**Crystals that contain calcium: volume per atom, band gap and formation energy**

Using VASP 6.6.1 and LDA, the volume per atom, band gap and formation energy were calculated for 13 crystals that contain calcium. The results are tabulated below. Unlike the other columns, the mean atomic mass is obtained from the formula rather than from the calculations. The band gaps obtained with LDA are, as a rule, smaller than measured band gaps.

```
crystal	volume per atom (Å³)	mean atomic mass (u)	band gap (eV)	formation energy (eV/atom)
SrCaTi2O6 (Fm-3m)	11.3	32	1.8	-3.5598
CaLi6Cl8 (Fm-3m)	17.3	24	6.0	-2.1165
SrCaNb2O6 (P4/mmm)	12.5	41	0.0	-3.2257
CaSnO3 (cubic perovskite)	12.7	41	2.0	-2.4693
Rb4Ca3CdCl12 (Im-3m)	27.9	50	4.4	-2.2266
Ca2Sn2Te3Se3 (Cm)	28.7	94	0.0	-0.7647
SrCaVO4 (I4mm)	11.9	35	0.0	-3.2000
CaMg3O8 (R-3)	9.8	20	3.1	-2.1688
BaCaTi2O6 (Fm-3m)	11.8	37	1.8	-3.5045
CaTaNb2O6 (Amm2)	12.1	50	0.0	-2.7172
BaCaPt3O8 (R3m)	13.9	69	0.4	-1.6439
CaTl (CsCl type)	26.5	122	0.0	-0.5654
CaTi2PbO6 (I-42m)	11.3	44	1.8	-3.1171
```

Taken as a whole, the entries with a larger volume per atom also show a higher formation energy in most cases. One departure concerns SrCaNb2O6 and CaMg3O8. The volume per atom is 12.5 Å³ for SrCaNb2O6 and 9.8 Å³ for CaMg3O8, while the formation energy is −3.2257 eV/atom and −2.1688 eV/atom respectively, so the formation energy of SrCaNb2O6 is lower despite the larger volume per atom. Splitting the table by whether the crystals contain oxygen gives mean volumes per atom of 11.9 Å³ for those 9 and 25.1 Å³ for the rest. Among the crystals listed, Ca2Sn2Te3Se3 has the largest volume per atom, at 28.7 Å³, while CaMg3O8 has the smallest, at 9.8 Å³.